Tabulated density of states near the Fermi level and Fermi velocity for crystals that contain rhenium

For 10 crystals that contain rhenium, the density of states near the Fermi level and Fermi velocity were computed with FLEUR MaX-R8.1 using LDA. The values are collected in the table below. Before these calculations, all structures were relaxed with PBEsol. The column for mean atomic mass stands apart from the others, being derived from the formula rather than calculated.

```
crystal            DOS within 0.2 eV of the Fermi level (states/eV per atom)  mean Fermi velocity (×10⁵ m/s)  mean atomic mass (u)
GaCo2Re (Heusler)                                                       1.80                             1.6                  93.4
ReMo2 (Fmmm)                                                            0.89                             6.5                 126.0
Re2Si (I4/mmm)                                                          0.42                             6.4                 133.5
RuRe (CsCl type)                                                        1.86                             3.7                 143.6
RuRe (R-3m)                                                             0.99                             5.7                 143.6
GaPt2Re (Heusler)                                                       1.15                             2.9                 161.5
NbRe3 (P2/m)                                                            0.90                             5.2                 162.9
TaRe (P4/nmm)                                                           0.65                             3.9                 183.6
ReW3 (Immm)                                                             0.65                             6.3                 184.4
ReW2 (Fmmm)                                                             0.76                             6.8                 184.6
```

The density of states near the Fermi level ranges from 0.42 states/eV per atom for Re2Si to 1.86 states/eV per atom for RuRe (CsCl type). The table shows a general tendency for the Fermi velocity to decrease with increasing density of states near the Fermi level, even if individual crystals depart from it. The tendency is not without exceptions. Thus ReMo2 has a higher density of states near the Fermi level than TaRe (0.89 states/eV per atom against 0.65 states/eV per atom), yet its Fermi velocity is higher: 6.5 ×10⁵ m/s compared with 3.9 ×10⁵ m/s. Another departure concerns ReW2, whose density of states near the Fermi level of 0.76 states/eV per atom is higher than the 0.42 states/eV per atom of Re2Si. Even so, the Fermi velocity of ReW2 (6.8 ×10⁵ m/s) is higher than that of Re2Si (6.4 ×10⁵ m/s).